The lattice parameter a, Debye temperature and elastic constant C11 of 13 crystals of space group P312 were determined by PBEsol calculations in the unnamed code and are presented below.

```
crystal    a (Å)  elastic Debye temperature (K)  C11 (GPa)
BaBiAsO6    5.29                          333.2     189.12
SrPtTeO6    5.23                          363.1     218.71
GaBiTeO6    5.18                          424.8     263.35
ZrMoN2      5.10                          675.8     445.21
HfMoN2      5.07                          604.9     482.52
ZrHfMo4N6   5.02                          707.4     530.48
TaAl10W     4.91                          535.0     237.33
SrMnSeO6    4.90                          493.6     252.17
TiAl10W     4.90                          524.3     191.68
TiMoN2      4.90                          851.0     538.90
Al10WMo     4.88                          597.8     249.74
VMoN2       4.81                          850.3     578.91
SrMnSO6     4.76                          559.3     282.07
```

Of all entries, TiMoN2 shows the highest Debye temperature, 851.0 K, whereas the Debye temperature of BaBiAsO6, 333.2 K, is the lowest. A higher Debye temperature is, for the most part, accompanied by a higher elastic constant C11. One departure from the trend concerns TaAl10W and GaBiTeO6: the Debye temperature of TaAl10W is higher (535.0 K versus 424.8 K), yet its elastic constant C11 (237.33 GPa) is lower than that of GaBiTeO6 (263.35 GPa). Descending one group of the periodic table, as in TiMoN2 851.0 K, ZrMoN2 675.8 K, HfMoN2 604.9 K, the Debye temperature falls monotonically. Separating the 5 crystals that contain nitrogen from the rest gives mean Debye temperature values of 737.9 K and 478.9 K, respectively.